## Calculated work function, maximum atomic spin moment and density of states near the Fermi level for films with (001) faces

The work function, maximum atomic spin moment and density of states near the Fermi level of 12 films with (001) faces, calculated at the LDA level with SIESTA, are listed in the table. Prior to these calculations, all structures were relaxed with PBEsol.

| crystal | crystal structure | film | work function (eV) | max. spin moment of an atom (μB) | DOS within 0.2 eV of the Fermi level (states/eV per atom) |
|---|---|---|---|---|---|
| FeCo(001) | Imma | 4.0 Å | 4.8 | 2.83 | 0.820 |
| Fe2MoB4(001) | Immm | 12.5 Å | 4.8 | 1.53 | 0.579 |
| MnSi(001) | P2_13 | 8.9 Å | 4.4 | 2.77 | 0.655 |
| Cr3Se4(001) | C2/m | 16.8 Å | 4.9 | 3.50 | 0.481 |
| CoRh(001) | C2/m | 15.8 Å | 5.0 | 1.75 | 1.552 |
| FeCoMoB4(001) | – | 12 Å, Fe at the surface | 4.8 | 1.45 | 0.402 |
| FeB(001) | Pnma | 5.9 Å | 4.9 | 1.97 | 0.633 |
| NiPd(001) | C2/m | 17.3 Å | 5.2 | 0.81 | 1.620 |
| MnFe2(001) | Fmmm | 11.9 Å | 4.9 | 2.21 | 1.308 |
| MnSe2(001) | Pa-3 | 11.6 Å | 5.0 | 3.22 | 0.806 |
| Co2PtIr(001) | – | 9 Å, Ir at the surface | 5.1 | 1.67 | 1.561 |
| MnAlGe(001) | P4/nmm | 5.8 Å | 4.6 | 2.12 | 0.553 |

With 3.50 μB, the maximum atomic spin moment of Cr3Se4(001) is the largest in the set. The smallest maximum atomic spin moment, 0.81 μB, is calculated for NiPd(001). No clear relation between work function and maximum atomic spin moment is apparent in this set.